For 10 crystals of three elements, the table gives minimum direct gaps. The values come from G0W0@PBE calculations that I run in VASP. The structures come from an earlier relaxation with PBEsol, not with the method used here. The mean atomic mass is not a calculated result. It follows from the formula alone.

```
crystal	structure	minimum direct gap (eV)	mean atomic mass (u)
K3BrO	Pm-3m	2.054	42.64
MgCdTe2	R3m	2.271	97.98
NaBrF2	R-3m	6.829	35.22
SrHfO3	cubic perovskite	5.753	62.82
Si3CO8	C2	8.926	18.69
ZrRuN2	R-3m	1.254	55.08
Ga3InO6	Cm	3.623	42.00
MgBeO2	P3m1	6.994	16.33
Si5PbC6	P31m	3.183	34.97
SrCaF4	R-3m	10.477	33.95
```

SrCaF4 has the largest minimum direct gap in the table, 10.477 eV, and ZrRuN2 the smallest, 1.254 eV. Crystals with a larger minimum direct gap mostly have a lower mean atomic mass, though not without exception. Against this tendency, MgCdTe2 has a larger minimum direct gap than ZrRuN2 (2.271 eV against 1.254 eV) and yet a higher mean atomic mass (97.98 u against 55.08 u).